Calculated values: formation energy, longitudinal speed of sound, elastic constant C33 and Poisson's ratio of crystals that contain tantalum

The following table gives calculated formation energy, longitudinal speed of sound, elastic constant C33 and Poisson's ratio for 11 crystals that contain tantalum. The calculations used PBEsol as implemented in the unnamed plane-wave code.

```json
[
  {"crystal": "Na2TaNbO6 (P4/mmm)", "formation energy (eV/atom)": -2.61, "longitudinal speed of sound (km/s)": 7.89, "C33 (GPa)": 452.70, "Poisson's ratio": 0.264},
  {"crystal": "TaNbC2 (R-3m)", "formation energy (eV/atom)": -0.66, "longitudinal speed of sound (km/s)": 7.46, "C33 (GPa)": 565.32, "Poisson's ratio": 0.228},
  {"crystal": "TaAlO4 (I4_1/amd)", "formation energy (eV/atom)": -2.90, "longitudinal speed of sound (km/s)": 7.39, "C33 (GPa)": 468.93, "Poisson's ratio": 0.330},
  {"crystal": "Ta2MoC3 (P-3m1)", "formation energy (eV/atom)": -0.42, "longitudinal speed of sound (km/s)": 7.01, "C33 (GPa)": 557.30, "Poisson's ratio": 0.248},
  {"crystal": "ZrTa3Al2C2 (P3m1)", "formation energy (eV/atom)": -0.62, "longitudinal speed of sound (km/s)": 5.91, "C33 (GPa)": 314.87, "Poisson's ratio": 0.228},
  {"crystal": "Ta2Al3Rh (P6_3/mmc)", "formation energy (eV/atom)": -0.55, "longitudinal speed of sound (km/s)": 5.77, "C33 (GPa)": 335.53, "Poisson's ratio": 0.256},
  {"crystal": "Ta3SiC2 (P6_3/mmc)", "formation energy (eV/atom)": -0.62, "longitudinal speed of sound (km/s)": 5.67, "C33 (GPa)": 351.81, "Poisson's ratio": 0.307},
  {"crystal": "Ta2Mo3 (R-3m)", "formation energy (eV/atom)": -0.17, "longitudinal speed of sound (km/s)": 5.42, "C33 (GPa)": 346.50, "Poisson's ratio": 0.319},
  {"crystal": "Ta5CoMo4 (P4/mmm)", "formation energy (eV/atom)": -0.17, "longitudinal speed of sound (km/s)": 5.01, "C33 (GPa)": 403.46, "Poisson's ratio": 0.348},
  {"crystal": "TaNb (P4/nmm)", "formation energy (eV/atom)": 0.00, "longitudinal speed of sound (km/s)": 4.57, "C33 (GPa)": 281.00, "Poisson's ratio": 0.371},
  {"crystal": "Ta8Co (I4/mmm)", "formation energy (eV/atom)": -0.02, "longitudinal speed of sound (km/s)": 4.31, "C33 (GPa)": 295.67, "Poisson's ratio": 0.349}
]
```

The longitudinal speed of sound and the elastic constant C33 tend to rise together in this table. ZrTa3Al2C2 has a higher longitudinal speed of sound than Ta5CoMo4 (5.91 km/s against 5.01 km/s), yet its elastic constant C33 is lower, at 314.87 GPa against 403.46 GPa. TaNbC2 shows the highest elastic constant C33 in the table (565.32 GPa), while TaNb shows the lowest elastic constant C33 (281.00 GPa).